This brief covers 15 point defects in crystals that contain oxygen. Their maximum shift of a host atom, maximum atomic spin moment and gap between filled and empty levels, as listed in the table, were calculated with PBE in GPAW.

| crystal | crystal structure | defect | max. shift of a host atom (Å) | max. spin moment of an atom (μB) | gap between filled and empty levels (eV) |
|---|---|---|---|---|---|
| MgZnO2 | Pmn2_1 | Mg vacancy, cell of 31 atoms | 0.450 | 0.212 | 0.00 |
| SiO2 | I-42d | Cu interstitial, +1% biaxial strain in the (001) plane, cell of 25 atoms | 0.044 | 0.237 | 0.00 |
| BPO4 | I-4 | B interstitial, cell of 31 atoms | 1.508 | 0.239 | 0.70 |
| YTaO4 | P2/c | Y vacancy, cell of 23 atoms | 0.295 | 0.310 | 0.11 |
| PdSeO3 | – | Se vacancy, sheet, cell of 19 atoms | 0.757 | 0.316 | 0.39 |
| ScIn3O6 | R3 | In vacancy (site 1 of 3), cell of 29 atoms | 0.319 | 0.327 | 0.00 |
| AlInO3 | P6_3/mmc | Al vacancy, cell of 29 atoms | 0.256 | 0.341 | 0.00 |
| GeO2 | P4_2/mnm | Ge vacancy, cell of 23 atoms | 0.098 | 0.359 | 0.00 |
| Si2GeSnO8 | Cmmm | Si vacancy, cell of 23 atoms | 0.298 | 0.372 | 0.00 |
| ZrHf3O8 | I-42m | Hf vacancy (site 1 of 2), cell of 23 atoms | 0.184 | 0.407 | 0.00 |
| Hf2GeSnO8 | Cmm2 | Hf vacancy (site 2 of 2), cell of 23 atoms | 0.163 | 0.457 | 0.00 |
| ZrHfSi2O8 | I-4m2 | Si vacancy (site 1 of 2), cell of 35 atoms | 0.108 | 0.503 | 0.00 |
| MgGeO3 | Cm | Mg vacancy (6-fold site), cell of 29 atoms | 0.434 | 0.504 | 0.05 |
| CaWO4 | I4_1/a | H interstitial, cell of 25 atoms | 0.497 | 0.666 | 0.46 |
| BiFeO3 | R3c | Fe-on-Bi antisite, cell of 30 atoms | 0.416 | 3.853 | 0.69 |

In general, the gap between filled and empty levels is larger where the maximum shift of a host atom is larger, although the trend is not strict. The Mg vacancy in MgZnO2 and the Y vacancy in YTaO4 run against this tendency. The maximum shift of a host atom of the Mg vacancy in MgZnO2 is larger (0.450 Å against 0.295 Å), yet its gap between filled and empty levels is smaller (0.00 eV against 0.11 eV).